**Calculated volume per atom, Debye temperature and Poisson's ratio of crystals of space group Cmcm that contain oxygen**

For 9 crystals of space group Cmcm that contain oxygen, the volume per atom, Debye temperature and Poisson's ratio were calculated with MACE-MPA-0 using MACE 0.3.16. The results are collected in the following table.

| crystal | volume per atom (Å³) | elastic Debye temperature (K) | Poisson's ratio |
|---|---|---|---|
| VZnO3 | 14.691 | 350.71 | 0.40 |
| CsAgO | 30.722 | 135.59 | 0.35 |
| BaCdSO | 22.453 | 219.43 | 0.35 |
| Hf2ZnO5 | 13.758 | 364.84 | 0.33 |
| MgZr2O5 | 14.051 | 490.31 | 0.32 |
| ZrAl2O5 | 11.556 | 622.12 | 0.30 |
| Li4SnO4 | 11.017 | 512.52 | 0.27 |
| BaCaTi2O6 | 12.411 | 625.96 | 0.27 |
| BaZr2PbO6 | 15.107 | 428.17 | 0.23 |

On the whole, the volume per atom is smaller where the Debye temperature is higher, though the tendency is not strict. The tendency does not hold for BaCaTi2O6 and Li4SnO4. Although the Debye temperature of BaCaTi2O6 is higher (625.96 K, compared with 512.52 K), its volume per atom of 12.411 Å³ is larger than the 11.017 Å³ of Li4SnO4. Of the crystals in the table, BaCaTi2O6 has the highest Debye temperature (625.96 K) and CsAgO the lowest (135.59 K).